VASP calculations at the PBE level gave the band gap and volume per atom of 8 crystals of space group C2 that contain arsenic shown in the table.

```
crystal        band gap (eV)  volume per atom (Å³)
Ga3In2As5               0.00                  26.0
GaInAs2                 0.00                  26.6
K4Na4Si3GeAs8           0.78                  28.2
In6SbAsP4               0.00                  28.5
LiGaAs2O7               2.53                  11.9
Sb2AsPO8                3.32                  16.4
Al7As4P3                1.51                  22.3
K2Na2SiGeAs4            0.71                  28.6
```

A larger volume per atom usually goes together with a smaller band gap in this table. The trend is broken by K4Na4Si3GeAs8 and Ga3In2As5. With 28.2 Å³, K4Na4Si3GeAs8 has a larger volume per atom than Ga3In2As5 with 26.0 Å³, but the band gap of K4Na4Si3GeAs8 (0.78 eV) is larger than that of Ga3In2As5 (0.00 eV).